**Comparison of band gap, ionisation energy and electron affinity across films with (10-10) faces**

Each row gives the calculated band gap, ionisation energy and electron affinity for one of 13 films with (10-10) faces. The calculations used LAK, run in VASP. The crystal structures were relaxed beforehand with PBE.

| crystal | crystal structure | film | band gap (eV) | ionisation energy (eV) | electron affinity (eV) |
|---|---|---|---|---|---|
| LiMgP(10-10) | P-62m | 5.7 Å | 0.74 | 4.097 | 3.36 |
| InSb(10-10) | wurtzite | 12.1 Å | 0.82 | 4.701 | 3.88 |
| SiC(10-10) | P6_3mc | 10.7 Å, H-capped | 3.39 | 5.263 | 1.87 |
| Pb6SeS5(10-10) | P-3m1 | 7.4 Å | 1.34 | 5.325 | 3.98 |
| AlN(10-10) | wurtzite | 10.8 Å | 3.08 | 5.867 | 2.79 |
| GaN(10-10) | wurtzite | 11.2 Å | 2.00 | 5.948 | 3.95 |
| Mg3Te2S(10-10) | – | 12 Å, S at the surface | 3.10 | 5.995 | 2.90 |
| MgTe(10-10) | – | 12 Å, Te at the surface | 3.12 | 6.087 | 2.96 |
| AlP(10-10) | wurtzite | 6.7 Å | 2.44 | 6.135 | 3.69 |
| Mg3Te2Se(10-10) | – | 12 Å, Se at the surface | 3.14 | 6.144 | 3.01 |
| ZnS(10-10) | wurtzite | 13.3 Å | 3.01 | 6.397 | 3.39 |
| Na2LiF3(10-10) | P-3m1 | 11.0 Å | 5.86 | 7.151 | 1.29 |
| LuF3(10-10) | P-3m1 | 13.4 Å | 7.44 | 9.521 | 2.08 |

Of all entries, LuF3(10-10) has the largest band gap, at 7.44 eV. LiMgP(10-10) has the smallest, at 0.74 eV. Crystals with a larger band gap tend to have a smaller electron affinity. GaN(10-10) and LiMgP(10-10) depart from this. GaN(10-10) has the larger band gap (2.00 eV against 0.74 eV), yet its electron affinity is larger (3.95 eV against 3.36 eV).